The following density of states near the Fermi level and maximum atomic spin moment values were obtained from SIESTA 5.4.2 calculations with PW91. The set comprised 6 point defects in crystals that contain oxygen. All calculations used structures previously relaxed at the PBEsol level.

| crystal | crystal structure | defect | DOS within 0.4 eV of the Fermi level (states/eV per atom) | max. spin moment of an atom (μB) |
|---|---|---|---|---|
| Li3FeCo2O6 | C2/m | O vacancy (next to 1 Co, 2 Fe and 3 Li), cell of 35 atoms | 0.245 | 3.933 |
| CrO2 | P4_2/mnm | O interstitial, cell of 25 atoms | 0.295 | 2.152 |
| MnCrO4 | Cmmm | Mn vacancy, cell of 23 atoms | 0.343 | 2.479 |
| NaCdO2 | R-3m | 14.3% Mn | 0.526 | 2.034 |
| Fe3Co3O8 | R-3m | Fe-on-Co antisite (6-fold site), cell of 28 atoms | 0.699 | 2.296 |
| Fe2CuO4 | spinel | Au-doped, cell of 28 atoms | 0.755 | 1.403 |

Of all entries, Au-doped Fe2CuO4 had the highest density of states near the Fermi level (0.755 states/eV per atom) and the O vacancy in Li3FeCo2O6 the lowest (0.245 states/eV per atom). As a rule, where the density of states near the Fermi level was higher, the maximum atomic spin moment was smaller. The Mn vacancy in MnCrO4 and the O interstitial in CrO2 went against this trend. The Mn vacancy in MnCrO4 had the higher density of states near the Fermi level of the two (0.343 states/eV per atom against 0.295 states/eV per atom), yet its maximum atomic spin moment was larger: 2.479 μB against 2.152 μB.